The following table collects the calculated mean nearest-neighbour distance and band gap of 8 crystals that contain copper. The calculations were carried out in the unnamed code at the PBE+U level. No calculation enters the mean atomic mass, which is given by the formula of each crystal.

```
crystal,mean nearest-neighbour distance (Å),mean atomic mass (u),band gap (eV)
ScGaCu2O4 (P-3m1),1.93,38.22,1.503
ScAlCu2O4 (P-3m1),1.93,32.88,2.546
GaInCu2O4 (P-3m1),1.94,46.95,0.830
AlInCu2O4 (P-3m1),1.94,41.61,1.431
Cu2SeO (P-6m2),2.31,55.52,0.000
GaCuSe2 (I-42d),2.46,72.80,0.700
Cu2SeS (P-6m2),2.55,59.53,0.000
Cu2TeSe (P-6m2),2.64,83.42,0.000
```

The band gap and the mean nearest-neighbour distance tend to move in opposite directions across the table. An exception is GaCuSe2 compared with Cu2SeO. Although GaCuSe2 has the larger band gap, 0.700 eV against 0.000 eV, its mean nearest-neighbour distance of 2.46 Å is larger than the 2.31 Å of Cu2SeO.